The table below lists the maximum gap near the Fermi level and change in volume per atom of 6 point defects in crystals that contain barium. All values were calculated with PBEsol in GPAW.

| crystal | crystal structure | defect | max. gap near the Fermi level (eV) | change in volume (%) |
|---|---|---|---|---|
| Ba2H3NO6 | P-62m | Y-doped, cell of 24 atoms | 3.09 | -9.94 |
| BaI2 | P-62m | S-doped, cell of 27 atoms | 2.02 | -2.06 |
| BaF2 | fluorite | La-doped, cell of 24 atoms | 6.24 | -1.61 |
| BaAg2S2 | P-3m1 | 16.7% K | 0.78 | -0.78 |
| BaZrS3 | Pnma | 4.17% Cl | 0.93 | 0.04 |
| BaTe2 | I4/mcm | 12.5% Cs | 0.26 | 1.76 |

The maximum gap near the Fermi level spans from 0.26 eV for BaTe2 with 12.5% Cs to 6.24 eV for La-doped BaF2. As a rule, where the change in volume per atom is larger, the maximum gap near the Fermi level is smaller. La-doped BaF2 and Y-doped Ba2H3NO6 go against this tendency: La-doped BaF2 has the larger change in volume per atom (-1.61 % against -9.94 %), yet its maximum gap near the Fermi level is larger, 6.24 eV against 3.09 eV.